The table below lists the pair interaction energy and maximum gap near the Fermi level of 11 point defects in crystals that contain oxygen, all calculated with PBEsol in the unnamed code.

```
crystal   crystal structure                                       defect  pair interaction energy, negative for attraction (eV)  max. gap near the Fermi level (eV)
Al3GaO6                  Cm    close pair of N dopants, cell of 30 atoms                                                    0.3                                 2.8
LiC2O2                 C2/m      far pair of P dopants, cell of 50 atoms                                                   -2.5                                 1.8
BiVO4                I4_1/a   close pair of Cl dopants, cell of 24 atoms                                                   -0.3                                 1.9
Ca2Ta2O7              Fd-3m      far pair of S dopants, cell of 44 atoms                                                    0.3                                 1.2
LuVO4                I4_1/a  middle pair of Se dopants, cell of 24 atoms                                                   -1.3                                 1.3
BeO                wurtzite    close pair of P dopants, cell of 32 atoms                                                   -4.6                                 2.7
Y3TaO7                 Cmcm     far pair of La dopants, cell of 44 atoms                                                    0.0                                 3.6
BaO2                 I4/mmm    close pair of B dopants, cell of 24 atoms                                                    4.7                                 1.3
Mg2GeO4              spinel  middle pair of Cd dopants, cell of 56 atoms                                                   -0.2                                 2.5
ScInCdO4                R3m    close pair of N dopants, cell of 28 atoms                                                   -2.0                                 0.9
Y2TaNbO8                 C2      far pair of N dopants, cell of 24 atoms                                                   -0.1                                 2.4
```

We find no clear connection between the pair interaction energy and the maximum gap near the Fermi level of these crystals.